The table holds calculated electron affinity, ionisation energy and minimum direct gap. It covers 9 films that contain nitrogen. The calculations used HSEsol in VASP. A relaxation with PBEsol preceded these calculations.

| crystal | crystal structure | film | electron affinity (eV) | ionisation energy (eV) | minimum direct gap (eV) |
|---|---|---|---|---|---|
| GaIn3N4(010) | Cm | 6.9 Å | 4.541 | 6.12 | 1.634 |
| AlN(110) | rock salt | 8.6 Å | 3.211 | 5.40 | 2.192 |
| Ga3AlN4(010) | Cm | 7.9 Å | 3.410 | 6.62 | 3.213 |
| ScInN2(110) | P4/mmm | 11.4 Å | 3.389 | 4.26 | 1.596 |
| Al2PN(11-20) | P3m1 | 6.9 Å | 3.458 | 5.82 | 2.363 |
| Sc5Al5In10Sb4N16(010) | – | 8 Å, Sb at the surface | 4.260 | 5.88 | 1.621 |
| Y2ScAlN4(010) | C2/m | 8.1 Å | 2.024 | 3.61 | 1.591 |
| Sn3N4(0001) | P6_3/m | 6.9 Å | 5.022 | 5.92 | 0.917 |
| LuCuIN(11-20) | P3m1 | 3.7 Å | 2.207 | 5.00 | 2.792 |

The electron affinity ranges from 2.024 eV for Y2ScAlN4(010) to 5.022 eV for Sn3N4(0001). The ionisation energy and the electron affinity tend to rise together. A higher ionisation energy usually comes with a larger electron affinity. An exception: Ga3AlN4(010) has a higher ionisation energy than Sc5Al5In10Sb4N16(010) (6.62 eV against 5.88 eV). Its electron affinity is smaller all the same (3.410 eV against 4.260 eV). Compare Al2PN(11-20) and Sn3N4(0001). Ionisation energy: 5.82 eV and 5.92 eV. Electron affinity: 3.458 eV and 5.022 eV. Similar ionisation energy, different electron affinity.